Below are volume per atom, heat capacity at 300 K, Debye temperature and shear modulus of 15 crystals that contain lithium, all computed with PBEsol using VASP.

<table>
<tr><th>crystal</th><th>structure</th><th>volume per atom (Å³)</th><th>isobaric heat capacity at 300 K (J/(K·mol of atoms))</th><th>elastic Debye temperature (K)</th><th>shear modulus (GPa)</th></tr>
<tr><td>Li5Mg3</td><td>Cmmm</td><td>19.924</td><td>24</td><td>377.48</td><td>10.62</td></tr>
<tr><td>Li3Ag</td><td>Cu3Au type</td><td>16.169</td><td>23</td><td>255.65</td><td>12.46</td></tr>
<tr><td>NaLiSe</td><td>half-Heusler</td><td>22.117</td><td>24</td><td>257.09</td><td>12.80</td></tr>
<tr><td>K4Li4Te3S</td><td>I4mm</td><td>27.282</td><td>24</td><td>227.72</td><td>13.10</td></tr>
<tr><td>K2Li2TeS</td><td>Imma</td><td>25.376</td><td>24</td><td>251.26</td><td>13.73</td></tr>
<tr><td>RbLiSe</td><td>P4/nmm</td><td>25.787</td><td>24</td><td>221.22</td><td>14.39</td></tr>
<tr><td>Li4BrCl3</td><td>Pm-3m</td><td>17.169</td><td>25</td><td>375.27</td><td>22.31</td></tr>
<tr><td>Li9Bi2Sb</td><td>Immm</td><td>17.919</td><td>23</td><td>289.03</td><td>24.69</td></tr>
<tr><td>Li9BiSb2</td><td>Immm</td><td>17.502</td><td>23</td><td>321.07</td><td>26.29</td></tr>
<tr><td>LiIO3</td><td>P6_3</td><td>12.803</td><td>20</td><td>341.72</td><td>27.82</td></tr>
<tr><td>BaSrLi2P2</td><td>Imm2</td><td>23.172</td><td>23</td><td>353.85</td><td>33.85</td></tr>
<tr><td>BaSr3Li4P4</td><td>C2/m</td><td>22.355</td><td>23</td><td>379.28</td><td>36.17</td></tr>
<tr><td>LiScPd2</td><td>P4/mmm</td><td>15.129</td><td>23</td><td>329.82</td><td>43.45</td></tr>
<tr><td>Na2LiRh3O6</td><td>C2/m</td><td>10.310</td><td>20</td><td>496.69</td><td>65.18</td></tr>
<tr><td>LiNi2Si</td><td>Heusler</td><td>10.290</td><td>21</td><td>515.80</td><td>69.73</td></tr>
</table>

Of all entries, LiNi2Si has the highest shear modulus, at 69.73 GPa, and Li5Mg3 the lowest, at 10.62 GPa. A higher shear modulus mostly goes with a lower heat capacity at 300 K. This does not hold for Li4BrCl3 and Li3Ag. Although Li4BrCl3 has the higher shear modulus (22.31 GPa against 12.46 GPa), its heat capacity at 300 K of 25 J/(K·mol of atoms) is higher than the 23 J/(K·mol of atoms) of Li3Ag.